### Table of work function and density of states near the Fermi level for sheets that contain niobium

This table reports the work function and density of states near the Fermi level of 15 sheets that contain niobium, calculated with PBE using CP2K. All crystal structures were relaxed beforehand with PBE+D3(BJ).

```
crystal                       form  work function (eV)  DOS within 0.2 eV of the Fermi level (states/eV per atom)
TaNbPdS6              single layer               5.689                                                       0.16
Nb4FeSe8              single layer               5.477                                                       0.42
NbMoSe4                   2 layers               5.478                                                       0.62
NbCoTe2               single layer               4.351                                                       0.80
NbWSe4                single layer               5.348                                                       0.58
NbS2           parallel, S over Nb               5.457                                                       0.58
TaNbS2O2                  2 layers               6.104                                                       0.41
NbCrS4                single layer               5.998                                                       0.35
NbSe2      turned 180°, Se over Nb               5.552                                                       0.87
NbSbS4                    3 layers               5.607                                                       0.17
TaNbPdSe6             single layer               5.223                                                       0.18
NbO2                      4 layers               7.479                                                       0.68
NbWTe4                single layer               4.614                                                       0.26
ScNbS4                single layer               6.238                                                       0.10
Nb3Se2S4              single layer               5.863                                                       0.85
```

Here the density of states near the Fermi level and the work function appear to be largely unrelated.